For 12 crystals of space group I-4m2, we collect here the formation energy, volume per atom and density of states near the Fermi level as obtained from LDA calculations carried out in VASP.

| crystal | formation energy (eV/atom) | volume per atom (Å³) | DOS within 0.2 eV of the Fermi level (states/eV per atom) |
|---|---|---|---|
| TiNbO4 | −3.1825 | 11.79 | 0.64 |
| TiWO4 | −2.8047 | 10.59 | 0.29 |
| NbWO4 | −2.5960 | 10.91 | 0.23 |
| LaGa3Pd | −0.7396 | 18.64 | 0.41 |
| LiLaGa3 | −0.5926 | 18.76 | 0.30 |
| Al2BAsN2 | −0.5872 | 11.71 | 0.30 |
| LaGa3Ag | −0.5618 | 19.23 | 0.26 |
| Al2InAsN2 | −0.5530 | 15.29 | 0.17 |
| HfSeSN2 | −0.3722 | 15.10 | 0.53 |
| ZrSeSN2 | −0.3364 | 15.38 | 0.51 |
| InGeSbSe4 | −0.2377 | 24.17 | 0.22 |
| Ga2GeTe2Se2 | −0.1326 | 23.30 | 0.45 |

In most cases, a crystal with a higher formation energy than another also has a larger volume per atom. Among the departures from this tendency is HfSeSN2. Its formation energy of −0.3722 eV/atom exceeds the −0.5926 eV/atom of LiLaGa3, whereas its volume per atom (15.10 Å³) is smaller than the 18.76 Å³ found for LiLaGa3. If we separate the 3 crystals that contain oxygen from the rest, their mean volume per atom is 11.10 Å³, against 17.95 Å³ for the others. With formation energies of −0.5926 eV/atom and −0.5872 eV/atom, LiLaGa3 and Al2BAsN2 are almost alike in this respect, but their volumes per atom, 18.76 Å³ and 11.71 Å³, are clearly apart. The largest volume per atom in the table belongs to InGeSbSe4 (24.17 Å³), and the smallest to TiWO4 (10.59 Å³).